The following table holds maximum shift of a host atom and maximum gap near the Fermi level of 10 point defects in crystals that contain iodine, as computed with r2SCAN in VASP.

```
crystal,crystal structure,defect,max. shift of a host atom (Å),max. gap near the Fermi level (eV)
NaAlI4,Pnma,"I vacancy (site 1 of 3), cell of 23 atoms",0.21,1.496
BiSI,Pnma,"I vacancy, cell of 23 atoms",0.18,1.476
Cs2PtI6,Fm-3m,"I vacancy, cell of 35 atoms",0.20,0.399
CuI,zinc blende,"I interstitial, cell of 33 atoms",0.79,1.578
LiIO3,P6_3,"F interstitial, cell of 31 atoms",1.57,3.325
BaI2,P-62m,"I interstitial, cell of 28 atoms",2.80,2.481
Sr2H3I,P-3m1,"I vacancy, cell of 23 atoms",0.02,0.386
Cs2SnI5Br,I4mm,"I-on-Sn antisite, cell of 36 atoms",0.21,0.768
Cu4I3Cl,P-43m,"Cl vacancy, cell of 31 atoms",0.88,1.973
CsRbICl,P4mm,"Cl-on-I antisite, cell of 32 atoms",0.42,4.568
```

The maximum shift of a host atom and the maximum gap near the Fermi level tend to rise together here: a larger maximum shift of a host atom usually comes with a larger maximum gap near the Fermi level. Not every pair follows the pattern. For the I interstitial in BaI2 and the Cl-on-I antisite in CsRbICl, the maximum shifts of a host atom are 2.80 Å and 0.42 Å, so the I interstitial in BaI2 has the larger maximum shift of a host atom, yet the maximum gaps near the Fermi level are 2.481 eV and 4.568 eV, and the maximum gap near the Fermi level of the I interstitial in BaI2 is the smaller one. The maximum shift of a host atom spans from 0.02 Å for the I vacancy in Sr2H3I to 2.80 Å for the I interstitial in BaI2.